**Table of density, band gap, formation energy and lattice parameter a for crystals of space group I-42d**

For this report I calculated the density, band gap, formation energy and lattice parameter a of 11 crystals of space group I-42d with r2SCAN+SOC, using the unnamed code, and the results are collected in the table.

| crystal | density (g/cm³) | band gap (eV) | formation energy (eV/atom) | a (Å) |
|---|---|---|---|---|
| MgHgTe2 | 5.8 | 1.01 | -0.626 | 6.49 |
| TlCuTe2 | 6.9 | 0.00 | -0.173 | 6.30 |
| ScCuTe2 | 5.0 | 1.12 | -0.751 | 6.24 |
| InAgSe2 | 5.6 | 0.36 | -0.535 | 6.15 |
| ScAgSe2 | 4.7 | 1.90 | -1.146 | 6.05 |
| ZnBeTe2 | 5.4 | 2.10 | -0.498 | 5.90 |
| TlCuSe2 | 6.9 | 0.00 | -0.296 | 5.88 |
| AgBSe2 | 6.0 | 2.10 | -0.126 | 5.78 |
| ScCuSe2 | 4.6 | 1.25 | -1.144 | 5.73 |
| LiGaS2 | 2.9 | 3.62 | -1.214 | 5.58 |
| SiGeN2 | 4.4 | 0.00 | -0.186 | 5.02 |

As far as I can see, the formation energy tends to be higher where the density is higher, with some exceptions. I noticed at least one case that does not fit. With 5.8 g/cm³, the density of MgHgTe2 is higher than the 4.4 g/cm³ of SiGeN2, but the formation energy of MgHgTe2 is lower, at -0.626 eV/atom against -0.186 eV/atom.